This table gives 10 point defects in crystals that contain gallium and their maximum atomic spin moment, distance to the site's neighbours and change in volume per atom. All values come from r2SCAN+D3(BJ)-ATM calculations run in the unnamed code.

| crystal | crystal structure | defect | max. spin moment of an atom (μB) | mean distance to neighbours (Å) | change in volume (%) |
|---|---|---|---|---|---|
| LaGaO3 | R-3c | Cd-doped, cell of 30 atoms | 0.13 | 2.15 | 3.7 |
| GaAgO2 | Pna2_1 | Zn-doped, cell of 32 atoms | 0.14 | 1.94 | -0.5 |
| CaGa2O4 | spinel | Na-doped, cell of 28 atoms | 0.21 | 2.16 | -0.7 |
| Al3Ga5N8 | P3m1 | Hg-doped, cell of 48 atoms | 0.23 | 2.21 | 1.7 |
| GaAgSe2 | I-42d | P-doped, cell of 32 atoms | 0.26 | 2.36 | -1.1 |
| InGaZnO4 | R3m | N-doped, cell of 28 atoms | 0.49 | 2.13 | 0.4 |
| Ga2O3 | C2/m | Be-doped, cell of 40 atoms | 0.67 | 1.68 | -1.7 |
| ScGa2N3 | P6_3mc | 25% Cd | 0.71 | 2.20 | 6.0 |
| GaN | wurtzite | V-doped, cell of 48 atoms | 1.58 | 1.98 | 0.3 |
| GaCuSe2 | I-42d | V-doped, cell of 40 atoms | 2.78 | 2.51 | 1.3 |

The maximum atomic spin moment ranges from 0.13 μB for Cd-doped LaGaO3 to 2.78 μB for V-doped GaCuSe2. No clear link between the distance to the site's neighbours and the maximum atomic spin moment appears in these data.